### Minimum direct gap, ionisation energy and electron affinity for films with (11-20) faces

This table holds calculated minimum direct gap, ionisation energy and electron affinity for 6 films with (11-20) faces. The calculations used PBEsol+D3(BJ) as implemented in PySCF 2.15.1. The structures used here were first relaxed with PBEsol.

```
crystal             crystal structure    film  minimum direct gap (eV)  ionisation energy (eV)  electron affinity (eV)
Al3In2P5(11-20)                   R3m   6.0 Å                      0.5                    5.55                    5.04
Al2AsP(11-20)                     R3m  13.8 Å                      1.2                    5.40                    4.61
Al2In3As2P3(11-20)                R3m   8.2 Å                      1.5                    5.41                    4.17
Cd2AsCl(11-20)                   P3m1   4.4 Å                      2.1                    5.52                    3.72
HgPbTeS(11-20)                    R3m   9.6 Å                      1.3                    4.97                    3.69
HgCdTe2(11-20)                   P3m1   6.9 Å                      1.6                    5.25                    3.62
```

Where the ionisation energy is higher, the electron affinity is usually larger too. Cd2AsCl(11-20) has a higher ionisation energy than Al2AsP(11-20) (5.52 eV against 5.40 eV). Its electron affinity is nevertheless smaller: 3.72 eV against 4.61 eV. Range of the ionisation energy: from 4.97 eV for HgPbTeS(11-20) to 5.55 eV for Al3In2P5(11-20).